Below are the calculated Fermi velocity and mean nearest-neighbour distance of 7 crystals that contain niobium. The calculations used r2SCAN as implemented in VASP 6.6.1.

```
crystal   structure  mean Fermi velocity (×10⁵ m/s)  mean nearest-neighbour distance (Å)
ZrNbAu2        Amm2                             2.9                                2.851
NbAl         P4/mmm                             6.1                                2.827
NbRh3    Cu3Au type                             5.5                                2.736
NbCo3    Cu3Au type                             3.0                                2.555
TaNbCN         Pmm2                             3.8                                2.242
NbCrCN         P3m1                             2.7                                2.095
TiNbCN        P-6m2                             5.3                                2.084
```

In this table, mean nearest-neighbour distance and Fermi velocity show no clear relation to each other. For ZrNbAu2 and NbAl, the mean nearest-neighbour distance is nearly equal (2.851 Å against 2.827 Å), whereas the Fermi velocity differs markedly (2.9 ×10⁵ m/s against 6.1 ×10⁵ m/s). In mean nearest-neighbour distance, the table spans from TiNbCN, at 2.084 Å, up to ZrNbAu2, at 2.851 Å.